### Table of band gap, electron affinity and ionisation energy for films that contain rubidium

We calculate the band gap, electron affinity and ionisation energy of 12 films that contain rubidium with PBE0@PBE, using GPAW, and collect the results in the table below. The crystal structures were relaxed with PBEsol before these calculations.

```json
[
  {"crystal": "Rb4PdPtC4(11-20)", "crystal structure": "P-3m1", "film": "5.3 Å", "band gap (eV)": 2.12, "electron affinity (eV)": 0.43, "ionisation energy (eV)": 2.55},
  {"crystal": "Rb4HCl3(110)", "crystal structure": "P4/mmm", "film": "16.2 Å", "band gap (eV)": 4.51, "electron affinity (eV)": 0.51, "ionisation energy (eV)": 5.02},
  {"crystal": "Rb2K3Cl5(010)", "crystal structure": "C2/m", "film": "8.0 Å", "band gap (eV)": 6.17, "electron affinity (eV)": 0.70, "ionisation energy (eV)": 6.87},
  {"crystal": "RbKCl2(11-20)", "crystal structure": "R-3m", "film": "6.8 Å", "band gap (eV)": 6.07, "electron affinity (eV)": 0.93, "ionisation energy (eV)": 7.00},
  {"crystal": "Rb2S(010)", "crystal structure": "Pnma", "film": "7.6 Å", "band gap (eV)": 2.94, "electron affinity (eV)": 0.98, "ionisation energy (eV)": 3.92},
  {"crystal": "RbC2N3(100)", "crystal structure": "–", "film": "9 Å, N at the surface", "band gap (eV)": 6.40, "electron affinity (eV)": 1.00, "ionisation energy (eV)": 7.40},
  {"crystal": "RbBr(110)", "crystal structure": "rock salt", "film": "19.4 Å", "band gap (eV)": 5.71, "electron affinity (eV)": 1.07, "ionisation energy (eV)": 6.78},
  {"crystal": "RbSO2F(001)", "crystal structure": "P2_1/m", "film": "20.4 Å", "band gap (eV)": 6.44, "electron affinity (eV)": 1.30, "ionisation energy (eV)": 7.74},
  {"crystal": "RbBa2PCl2(11-20)", "crystal structure": "P-6m2", "film": "6.7 Å", "band gap (eV)": 1.70, "electron affinity (eV)": 1.46, "ionisation energy (eV)": 3.17},
  {"crystal": "RbPC2N2(100)", "crystal structure": "–", "film": "9 Å, P at the surface", "band gap (eV)": 4.53, "electron affinity (eV)": 1.53, "ionisation energy (eV)": 6.06},
  {"crystal": "RbAsC2N2(100)", "crystal structure": "–", "film": "9 Å, As at the surface", "band gap (eV)": 3.89, "electron affinity (eV)": 1.59, "ionisation energy (eV)": 5.47},
  {"crystal": "Rb2LiRhCl6(10-10)", "crystal structure": "P-3m1", "film": "6.0 Å", "band gap (eV)": 4.16, "electron affinity (eV)": 2.58, "ionisation energy (eV)": 6.74}
]
```

Sort the table by ionisation energy, and the band gap mostly increases along with it. Compare RbKCl2(11-20) and Rb2K3Cl5(010): the ionisation energy is 7.00 eV for RbKCl2(11-20) and 6.87 eV for Rb2K3Cl5(010), while the band gap is 6.07 eV and 6.17 eV. So RbKCl2(11-20) has the higher ionisation energy but a smaller band gap. The ionisation energy is 6.87 eV for Rb2K3Cl5(010) and 6.74 eV for Rb2LiRhCl6(10-10), almost equal. The band gap, however, is 6.17 eV for Rb2K3Cl5(010) and 4.16 eV for Rb2LiRhCl6(10-10).